This table holds band gap, electron affinity and ionisation energy for 20 films that contain oxygen, all calculated in SIESTA 5.4.2 at the PBEsol level. Structures were relaxed beforehand with PBE.

| crystal | crystal structure | film | band gap (eV) | electron affinity (eV) | ionisation energy (eV) |
|---|---|---|---|---|---|
| SiGeO4(010) | Cmmm | 9.3 Å | 1.7 | 5.92 | 7.612 |
| In2Ge2O7(110) | C2/m | 16.0 Å | 1.3 | 5.88 | 7.205 |
| In2Si2O7(110) | C2/m | 15.7 Å | 2.0 | 5.19 | 7.161 |
| SiO2(001) | P4_2/mnm | 8.1 Å | 2.2 | 4.66 | 6.831 |
| HfGeO4(001) | I4_1/a | 10.6 Å | 3.5 | 3.94 | 7.398 |
| ZrHfO4(010) | Pc | 15.9 Å | 3.6 | 3.49 | 7.136 |
| SrCaTi2O6(100) | I-42m | 10.9 Å | 2.6 | 3.43 | 6.003 |
| Al2O3(110) | C2/m | 11.4 Å | 3.2 | 3.42 | 6.577 |
| MgZnO2(11-20) | R3m | 9.8 Å | 1.9 | 3.41 | 5.320 |
| Sr2HfSnO6(100) | I4/m | 8.7 Å | 2.4 | 3.38 | 5.732 |
| ZrO2(100) | Pca2_1 | 10.6 Å | 3.6 | 3.35 | 6.992 |
| Sr2ZnWO6(010) | P2_1/c | 8.5 Å | 2.1 | 3.28 | 5.428 |
| ScAl3O6(10-10) | P-3m1 | 8.2 Å | 3.1 | 3.26 | 6.363 |
| SrSnO3(100) | Pnma | 5.8 Å | 1.7 | 3.18 | 4.883 |
| YAlO3(11-20) | R-3c | 10.6 Å | 4.0 | 2.45 | 6.442 |
| Ba2LaTaO6(010) | C2/m | 9.2 Å | 2.3 | 2.42 | 4.737 |
| KBrO3(11-20) | R3m | 18.1 Å | 4.0 | 2.37 | 6.330 |
| SrHfO3(100) | I4/mcm | 11.6 Å | 3.9 | 1.87 | 5.758 |
| RbLuSO(11-20) | R3m | 3.7 Å | 3.0 | 1.60 | 4.574 |
| Y2O3(0001) | R-3c | 10.1 Å | 3.0 | 0.46 | 3.461 |

In most pairs of crystals, the one with the higher ionisation energy also has the larger electron affinity. An exception: YAlO3(11-20) has a higher ionisation energy than MgZnO2(11-20) (6.442 eV, 5.320 eV), while its electron affinity of 2.45 eV is smaller than the 3.41 eV of MgZnO2(11-20). Likewise, ZrO2(100) does not follow the tendency when set against SrCaTi2O6(100). Its ionisation energy is higher (6.992 eV compared with 6.003 eV), and still its electron affinity is smaller (3.35 eV compared with 3.43 eV).